Calculated transverse speed of sound, volume per atom and elastic constant C12 for crystals that contain ruthenium

The table below contains 9 crystals that contain ruthenium. For each of them it gives the transverse speed of sound, volume per atom and elastic constant C12, which were calculated with PET-OMat-S using UPET.

| crystal | transverse speed of sound (km/s) | volume per atom (Å³) | C12 (GPa) |
|---|---|---|---|
| RuSe2 (Pa-3) | 3.297 | 18.0 | 59 |
| Al2CuRu (P4/mmm) | 3.576 | 13.4 | 116 |
| Al4Ni3Ru (P4/mmm) | 3.718 | 12.4 | 118 |
| Zr2RuN3 (P-3m1) | 4.123 | 11.2 | 151 |
| RuSi (P2_13) | 3.276 | 13.3 | 157 |
| Al3PtRhRu (P4mm) | 3.106 | 13.9 | 160 |
| AlGaCu2Rh2Ru2 (P4mm) | 2.719 | 13.4 | 177 |
| TaNbRu6 (P4/mmm) | 3.050 | 14.8 | 204 |
| TaRu6W (P4/mmm) | 3.133 | 14.6 | 216 |

There is a tendency, with some exceptions, for the transverse speed of sound to be lower in crystals where the elastic constant C12 is higher. Zr2RuN3 and RuSe2 go against this tendency. The elastic constant C12 of Zr2RuN3 (151 GPa) is higher than that of RuSe2 (59 GPa), yet its transverse speed of sound (4.123 km/s) is higher than the transverse speed of sound of RuSe2 (3.297 km/s). The highest elastic constant C12 in the table belongs to TaRu6W, at 216 GPa. The lowest belongs to RuSe2, at 59 GPa.